**Work function and mean nearest-neighbour distance of films that contain silver: calculated values**

The table below gives the work function and mean nearest-neighbour distance of 8 films that contain silver, calculated with PBE in Quantum ESPRESSO 7.5.

```
crystal           crystal structure                     film  work function (eV)  mean nearest-neighbour distance (Å)
Al2NiCuAg(001)                    –   9 Å, Ni at the surface                 4.5                                 2.42
Al3Ag(001)                     C2/m                    5.0 Å                 4.2                                 2.65
Li2AgBi(0001)                     –   8 Å, Ag at the surface                 3.3                                 2.67
AgAu2Pd(11-20)                P-6m2                    5.8 Å                 4.7                                 2.75
AgAu(11-20)                 WC type                    4.4 Å                 4.9                                 2.85
In2Ag(0001)                       –   7 Å, In at the surface                 3.6                                 2.92
Na3Ag2Hg4(10-10)                  –  14 Å, Ag at the surface                 3.9                                 3.01
Ag3Au2Pb5(110)                    –  13 Å, Au at the surface                 4.1                                 3.10
```

In this table, the work function and the mean nearest-neighbour distance do not appear to be related in any clear way. The work function is largest for AgAu(11-20) and smallest for Li2AgBi(0001), at 4.9 eV and 3.3 eV. The mean work function is 4.6 eV for the 3 crystals that contain gold, against 3.9 eV for the rest.